**Films that contain barium: ionisation energy and minimum direct gap**

This table covers 13 films that contain barium. It shows ionisation energy and minimum direct gap. Each value is a PBEsol result from VASP.

```
crystal           crystal structure                     film  ionisation energy (eV)  minimum direct gap (eV)
BaPbO3(100)                  I4/mcm                   12.0 Å                     6.0                     0.22
Ba2ZrS4(100)                 I4/mmm                    9.9 Å                     4.6                     1.42
Ba3Cl5F(10-10)                    –   14 Å, F at the surface                     6.8                     4.79
BaCdTe2(110)                      –  10 Å, Cd at the surface                     5.7                     0.39
Ba2SnPbO6(100)                    –    9 Å, O at the surface                     5.9                     0.61
Ba2Bi2Se3O2(010)               C2/m                    4.2 Å                     5.0                     2.35
BaSrI2F2(11-20)                R-3m                    6.4 Å                     5.5                     3.24
BaSe(001)                 rock salt                    6.6 Å                     4.2                     1.97
BaZn2P2(101)                 I4/mmm                   11.4 Å                     4.6                     0.47
BaScIO2(100)                   Cmcm                    6.0 Å                     6.0                     2.33
BaSnS2(010)                       –  12 Å, Ba at the surface                     3.8                     1.82
Ba3Pb2S5(110)                     –  11 Å, Pb at the surface                     5.2                     0.62
BaSeS3(001)                  P2_1/m                   13.6 Å                     4.9                     1.02
```

Compare ionisation energy with minimum direct gap. No clear pattern emerges in this table. At the top of the range is Ba3Cl5F(10-10), with the highest ionisation energy: 6.8 eV. At the bottom is BaSnS2(010), with 3.8 eV.